Listed here are 11 crystals that contain phosphorus with their Young's modulus, volume per atom and maximum zone-centre phonon frequency without LO shift, all calculated at the PET-OMat-S level using UPET 0.3.1.

```
crystal             Young's modulus (GPa)  volume per atom (Å³)  max. phonon at Γ, no LO shift (cm⁻¹)
CrCo2ReP2 (Pmn2_1)                  287.2                 11.54                                442.50
GaB5P6 (P31m)                       278.9                 13.03                                784.39
Nb6P5C (P2/m)                       180.5                 15.77                                606.48
Al4In4P3N5 (Pm)                     135.1                 16.65                                694.84
Cu3BiP (Pmm2)                        51.7                 18.45                                362.65
Al5AsP4 (R3m)                       114.3                 21.39                                462.26
Y3BePS4 (P-43m)                      76.6                 22.72                                599.95
Ba2Pd4Bi3P (P4mm)                    52.8                 26.29                                256.66
In2TlP3 (I-4m2)                      70.8                 27.13                                301.96
In4SbP3 (Cm)                         68.5                 28.76                                303.52
In6Sb5P (Pmm2)                       51.1                 34.68                                277.54
```

The maximum zone-centre phonon frequency without LO shift generally follows the Young's modulus: where one is higher, the other is usually higher. Compare CrCo2ReP2 and Al4In4P3N5: 287.2 GPa against 135.1 GPa for the Young's modulus, but 442.50 cm⁻¹ against 694.84 cm⁻¹ for the maximum zone-centre phonon frequency without LO shift, so the maximum zone-centre phonon frequency without LO shift of CrCo2ReP2 is lower despite its higher Young's modulus. Likewise, In2TlP3 has a higher Young's modulus than Cu3BiP (70.8 GPa and 51.7 GPa respectively), although the maximum zone-centre phonon frequency without LO shift of In2TlP3, 301.96 cm⁻¹, is lower than that of Cu3BiP, 362.65 cm⁻¹. The highest maximum zone-centre phonon frequency without LO shift belongs to GaB5P6 (784.39 cm⁻¹), the lowest maximum zone-centre phonon frequency without LO shift to Ba2Pd4Bi3P (256.66 cm⁻¹).